Results for films with (110) faces: band gap and ionisation energy

The band gap and ionisation energy of 9 films with (110) faces follow, all computed in GPAW with PBEsol+D3(BJ). A prior relaxation with PBEsol supplies the structures used here.

| crystal | crystal structure | film | band gap (eV) | ionisation energy (eV) |
|---|---|---|---|---|
| InAs(110) | zinc blende | 10.8 Å | 0.70 | 4.808 |
| MgSiAs2(110) | I-42d | 8.4 Å | 0.86 | 5.179 |
| LiZnP(110) | – | 8 Å, Li at the surface | 1.28 | 4.049 |
| SiO2(110) | C222_1 | 13.1 Å | 1.70 | 6.466 |
| AlAgS2(110) | I-42d | 9.9 Å | 2.00 | 6.062 |
| ZnS(110) | zinc blende | 17.0 Å | 2.26 | 6.040 |
| AlN(110) | zinc blende | 10.8 Å | 2.59 | 5.644 |
| Na4H3F(110) | P4/mmm | 7.1 Å | 3.47 | 4.235 |
| Na2HF(110) | P4/mmm | 7.0 Å | 3.76 | 4.454 |

Knowing the ionisation energy of a crystal here says little about its band gap. The band gap ranges from 0.70 eV for InAs(110) to 3.76 eV for Na2HF(110).